Using VASP with PBE, we calculated the electron affinity, ionisation energy and minimum direct gap for 10 films that contain antimony. The table shows what came out. All structures used here had first been relaxed with PBEsol.

```
crystal             crystal structure    film  electron affinity (eV)  ionisation energy (eV)  minimum direct gap (eV)
BaTaSbO6(11-20)                  P312   5.4 Å                    3.75                     6.3                      2.6
Al2Ga2InSb5(11-20)                R3m   4.4 Å                    3.73                     4.9                      1.4
In2SbN(11-20)                     R3m   3.9 Å                    3.94                     4.9                      1.1
AlGa4Sb5(11-20)                   R3m   8.7 Å                    3.97                     4.5                      1.0
GaInSb2(11-20)                   P3m1   6.7 Å                    4.38                     4.9                      0.9
GaIn2Sb2As(100)                  Imm2   8.8 Å                    3.80                     4.6                      0.9
AlGaInSb3(100)                   Imm2  11.1 Å                    4.06                     4.5                      0.6
In2SbP(11-20)                     R3m   6.6 Å                    4.52                     4.8                      0.6
IrSbTe(100)                    Pca2_1  12.8 Å                    4.59                     4.8                      0.4
LaSbTe(100)                    P4/nmm   8.7 Å                    4.15                     4.3                      0.2
```

On the whole, the electron affinity goes down as the minimum direct gap goes up: where the minimum direct gap is larger, the electron affinity tends to be smaller. Not every pair fits. GaInSb2(11-20) has a minimum direct gap of 0.9 eV and AlGaInSb3(100) one of 0.6 eV, so the minimum direct gap of GaInSb2(11-20) is larger, but the electron affinity of GaInSb2(11-20) is larger: 4.38 eV, compared with 4.06 eV for AlGaInSb3(100). Likewise, In2SbP(11-20) has a larger minimum direct gap than LaSbTe(100) (0.6 eV and 0.2 eV, respectively), while its electron affinity is larger (4.52 eV against 4.15 eV). The electron affinity spans from 3.73 eV for Al2Ga2InSb5(11-20) to 4.59 eV for IrSbTe(100).